Values of minimum optical phonon frequency and density in crystals that contain boron

This entry gives the calculated minimum optical phonon frequency and density for 8 crystals that contain boron, obtained with PET-MAD-S 1.6 in UPET.

```
crystal,min. optical phonon at Γ (cm⁻¹),density (g/cm³)
GaBSbN (P3m1),90.36,5.9
B2CS (R3m),283.21,3.0
AlGaBP3 (Imm2),121.78,3.2
B2PN (R3m),309.22,3.1
ScBP2 (C2/m),169.95,3.3
Al4B2As5N (P3m1),-343.75,3.9
ScInBN3 (P3m1),-578.59,6.0
Li3AuB4C4 (P2/m),-90.10,4.9
```

Of all entries, ScInBN3 has the highest density (6.0 g/cm³) and B2CS the lowest density (3.0 g/cm³). The minimum optical phonon frequency and the density mostly run in opposite directions: a higher minimum optical phonon frequency usually comes with a lower density. One exception involves GaBSbN and Al4B2As5N. The minimum optical phonon frequency of GaBSbN (90.36 cm⁻¹) exceeds that of Al4B2As5N (-343.75 cm⁻¹), while its density (5.9 g/cm³) is higher than that of Al4B2As5N (3.9 g/cm³). When a phonon frequency in the table carries a minus sign, it represents an imaginary mode, which indicates that this form of the structure is not stable.